The 9 films that contain antimony considered here were each calculated with PBEsol, using Quantum ESPRESSO 7.5, and their surface energy, electron affinity, ionisation energy and band gap are collected in the table.

```
crystal            crystal structure    film  surface energy (J/m²)  electron affinity (eV)  ionisation energy (eV)  band gap (eV)
Ba2LaSbO6(010)                  C2/m   9.1 Å                    1.3                   3.018                     5.1          2.061
AlIn4SbP4(100)                   I-4   9.3 Å                    0.8                   3.684                     4.6          0.878
AlSb(110)                zinc blende   8.7 Å                    0.6                   4.236                     4.9          0.660
Al2Ga3Sb5(11-20)                 R3m   8.7 Å                    0.6                   4.106                     4.7          0.577
AlGa2SbAs2(11-20)               P3m1   4.1 Å                    0.5                   3.747                     5.2          1.492
In3SbAs2(11-20)                 P3m1   6.6 Å                    0.5                   4.522                     4.8          0.294
GaSb(11-20)                 wurtzite   8.6 Å                    0.5                   3.906                     4.8          0.901
BaCd2Sb2(10-11)                P-3m1   7.3 Å                    0.3                   3.169                     3.8          0.615
KSbF6(001)                     Fm-3m  13.6 Å                    0.1                   4.301                     9.6          5.281
```

Among the crystals in the table, KSbF6(001) has the largest band gap, at 5.281 eV, and In3SbAs2(11-20) has the smallest band gap, at 0.294 eV. The data suggest a general tendency: where the band gap is larger, the ionisation energy is usually higher too. AlIn4SbP4(100) and In3SbAs2(11-20) go against this tendency. AlIn4SbP4(100) has the larger band gap of the two (0.878 eV against 0.294 eV). Yet its ionisation energy is lower: 4.6 eV against 4.8 eV.